We calculated the density of states near the Fermi level and change in volume per atom of 9 point defects in crystals that contain carbon using r2SCAN as implemented in the unnamed code, and the results are collected in the following table.

\begin{tabular}{lrrrr}
\hline
crystal & crystal structure & defect & DOS within 0.4 eV of the Fermi level (states/eV per atom) & change in volume (\%) \\
\hline
VMoC & I-4m2 & 25\% W & 0.70 & -0.05 \\
WC & Immm & Ge-doped, −1.5\% biaxial strain in the (110) plane, cell of 32 atoms & 0.45 & 3.59 \\
Zr5Ga2C3 & R-3m & Ta-doped, cell of 30 atoms & 0.29 & -1.32 \\
Hf2CN & C2/m & Ta-doped, cell of 32 atoms & 0.22 & -0.69 \\
Si2Ge2SnC & Cm & 25\% Bi & 0.18 & 1.60 \\
GePb3C2 & P3m1 & 12.5\% B & 0.17 & -0.20 \\
Si6GeC & R3m & Ga-doped, cell of 32 atoms & 0.12 & -0.28 \\
Si7Ge4C & Cm & 12.5\% Ga & 0.11 & -0.21 \\
SnGeSiC & Pm & 8.33\% B & 0.06 & 0.51 \\
\hline
\end{tabular}

- The density of states near the Fermi level is highest for VMoC with 25% W (0.70 states/eV per atom) and lowest for SnGeSiC with 8.33% B (0.06 states/eV per atom).
- The change in volume per atom does not follow the density of states near the Fermi level in any evident way across this set.
- A mean density of states near the Fermi level of 0.13 states/eV per atom is found for the 5 crystals that contain germanium, against 0.41 states/eV per atom for the remaining crystals.